Values of ionisation energy, electron affinity and band gap calculated for films that contain arsenic

The table lists the ionisation energy, electron affinity and band gap of 8 films that contain arsenic, calculated with PBE+D3 in SIESTA. The crystal structures had been relaxed beforehand with PBEsol.

| crystal | crystal structure | film | ionisation energy (eV) | electron affinity (eV) | band gap (eV) |
|---|---|---|---|---|---|
| GaIn2As2P(010) | Imm2 | 6.2 Å | 4.7 | 4.58 | 0.2 |
| In5SbAs4(100) | I-4m2 | 6.6 Å | 4.6 | 4.36 | 0.2 |
| AlAs(110) | zinc blende | 6.0 Å | 5.2 | 4.98 | 0.2 |
| GaIn2As3(11-20) | P3m1 | 6.3 Å | 4.9 | 4.47 | 0.4 |
| GaBSbAs(11-20) | R3m | 7.7 Å | 4.8 | 4.16 | 0.7 |
| AlIn2SbAs2(010) | Imm2 | 4.3 Å | 4.6 | 3.49 | 1.1 |
| GaAlAs2(11-20) | P3m1 | 8.0 Å | 5.3 | 3.77 | 1.5 |
| Al3AsP2(11-20) | P3m1 | 3.9 Å | 5.7 | 3.56 | 2.2 |

Ordered by electron affinity, the crystals fall roughly into the reverse order of band gap. GaIn2As3(11-20) is an exception: its electron affinity is larger than that of In5SbAs4(100) (4.47 eV against 4.36 eV), yet its band gap is larger (0.4 eV against 0.2 eV).